A survey of density, band gap and formation energy in crystals that contain oxygen

Below, 14 crystals that contain oxygen are compared by their density, band gap and formation energy, each calculated with r2SCAN as implemented in the unnamed code.

| crystal | structure | density (g/cm³) | band gap (eV) | formation energy (eV/atom) |
|---|---|---|---|---|
| CdCu2SiO4 | Ama2 | 5.73 | 0.0 | -1.35 |
| NiWO4 | P2/c | 8.00 | 1.7 | -1.99 |
| CrW2O9 | Cmmm | 5.51 | 0.0 | -1.90 |
| K3NaS2O8 | P-3m1 | 2.73 | 6.4 | -2.04 |
| Cd2Bi2O7 | C2/m | 6.88 | 0.2 | -0.92 |
| LuScAs2O8 | I-4m2 | 5.71 | 4.7 | -2.52 |
| TiWO4 | Pmma | 7.20 | 0.0 | -2.58 |
| CuHgPb2O4 | P4/mmm | 9.35 | 0.0 | -0.82 |
| Li2TaNbO6 | C2 | 5.30 | 4.3 | -2.81 |
| Ti2SiSnO8 | I-4m2 | 4.75 | 2.7 | -2.57 |
| MgCd3SiSnO8 | R3m | 6.17 | 1.6 | -1.91 |
| TaNb3O8 | Cmmm | 6.89 | 0.0 | -2.78 |
| YAl2InO6 | Cm | 5.20 | 3.4 | -2.91 |
| IrRuO4 | Cmmm | 9.42 | 0.0 | -1.08 |

In this set the band gap and the density pull in opposite directions: where the band gap is larger, the density is mostly lower. Not every crystal follows this pattern. Compare NiWO4 and CrW2O9, whose band gap values are 1.7 eV and 0.0 eV, respectively. Although the band gap of NiWO4 is larger, its density (8.00 g/cm³) is higher than that of CrW2O9 (5.51 g/cm³). We see a further exception when comparing LuScAs2O8 with Ti2SiSnO8. The band gap is larger for LuScAs2O8 than for Ti2SiSnO8 (4.7 eV and 2.7 eV), whereas the density of LuScAs2O8, 5.71 g/cm³, is higher than the 4.75 g/cm³ of Ti2SiSnO8. Of all entries, IrRuO4 shows the highest density, 9.42 g/cm³, and K3NaS2O8 the lowest, 2.73 g/cm³.